Surface energy and mean nearest-neighbour distance, computed for films with (110) faces

We calculated surface energy and mean nearest-neighbour distance for 8 films with (110) faces with PBEsol, using GPAW 26.7.0, and put the results in the table below.

| crystal | crystal structure | film | surface energy (J/m²) | mean nearest-neighbour distance (Å) |
|---|---|---|---|---|
| MnInNi2(110) | Heusler | 6.3 Å | 1.6 | 2.4992 |
| ScS(110) | rock salt | 5.5 Å | 1.1 | 2.5013 |
| InP(110) | zinc blende | 8.4 Å | 0.7 | 2.5204 |
| Li2GaPd(110) | F-43m | 8.5 Å | 1.0 | 2.5387 |
| Al4Pt(110) | I4/m | 4.4 Å | 1.3 | 2.6111 |
| CdS(110) | rock salt | 9.5 Å | 0.8 | 2.6147 |
| GaInTl2Se4(110) | P2/m | 10.2 Å | 0.3 | 2.7181 |
| AgSnPb(110) | Fmmm | 9.9 Å | 0.6 | 2.9028 |

The highest surface energy in the table belongs to MnInNi2(110), at 1.6 J/m², and the lowest to GaInTl2Se4(110), at 0.3 J/m². Crystals with a larger mean nearest-neighbour distance mostly have a lower surface energy. It doesn't hold for Al4Pt(110) compared with InP(110). Its mean nearest-neighbour distance is larger (2.6111 Å against 2.5204 Å), yet its surface energy, at 1.3 J/m², is higher than that of InP(110), at 0.7 J/m².